**Results for crystals that contain oxygen: band gaps**

For 9 crystals that contain oxygen, the band gaps were computed at the WC level in Elk and are listed here. Structure relaxation had been done in advance, with PBE. We did not compute the mean atomic mass. It was obtained from the chemical formula. With WC, calculated band gaps usually come out smaller than measured values.

```
crystal         structure  band gap (eV)  mean atomic mass (u)
KNbO3                P4mm          1.535                    36
TiO2               P2_1/c          2.309                    27
WO3                P6/mmm          0.592                    58
MgO              P6_3/mmc          3.172                    20
ZrO2             P4_2/nmc          3.973                    41
TaAsO4               Cmmm          0.987                    53
KBiO2                R-3m          0.860                    70
Zr3HfO8             P-4m2          4.064                    48
SnPbO3   cubic perovskite          0.884                    75
```

The band gap and the mean atomic mass mostly moved in opposite directions: where the band gap was larger, the mean atomic mass was usually lower. An exception to this was found in Zr3HfO8 compared with TiO2: 4.064 eV against 2.309 eV for the band gap, which is larger for Zr3HfO8, but 48 u against 27 u for the mean atomic mass, which is higher for Zr3HfO8.

SnPbO3 and WO3 also went against the trend: SnPbO3 had the larger band gap (0.884 eV against 0.592 eV), yet its mean atomic mass was higher than that of WO3 (75 u against 58 u). The band gap was largest for Zr3HfO8 (4.064 eV) and smallest for WO3 (0.592 eV).